Elastic constant C11, minimum optical phonon frequency and elastic constant C13: crystals of space group R3m

We calculated the elastic constant C11, minimum optical phonon frequency and elastic constant C13 of 13 crystals of space group R3m with MACE-MPA-0, using MACE 0.3.16. The table collects the results. The column with the mean atomic mass needs no calculation. The formula fixes it.

| crystal | C11 (GPa) | min. optical phonon at Γ (cm⁻¹) | C13 (GPa) | mean atomic mass (u) |
|---|---|---|---|---|
| Si6GeSnC6 | 281.5 | 60.84 | 101 | 30.85 |
| Ti3NbCN3 | 471.4 | 123.70 | 182 | 36.32 |
| In2Cd3O6 | 150.4 | 34.61 | 81 | 60.26 |
| CoNi2Cu2 | 299.5 | 75.18 | 88 | 60.68 |
| YSc2Al2As5 | 128.8 | 45.03 | 54 | 60.74 |
| MgAlGa3CdSe8 | 99.8 | 43.22 | 36 | 71.76 |
| Fe3GeSn | 172.2 | 78.02 | 32 | 71.78 |
| NiCu2Ag | 210.2 | 62.15 | 75 | 73.41 |
| AlGa3Sb3As | 91.0 | 39.06 | 27 | 84.54 |
| Al7GaAu4 | 164.0 | 39.94 | 68 | 87.21 |
| MgZn2Cd2Te5 | 60.1 | 21.41 | 23 | 101.79 |
| GaIn3Au3Sb | 63.7 | 24.43 | 46 | 140.86 |
| Bi5Sb3 | 58.6 | 24.44 | 27 | 176.27 |

Crystals with a higher elastic constant C11 mostly have a higher minimum optical phonon frequency too. Fe3GeSn and Si6GeSnC6 are one counterexample. The elastic constant C11 of Si6GeSnC6 (281.5 GPa) is higher than that of Fe3GeSn (172.2 GPa), but the minimum optical phonon frequency of Si6GeSnC6 (60.84 cm⁻¹) is lower than that of Fe3GeSn (78.02 cm⁻¹).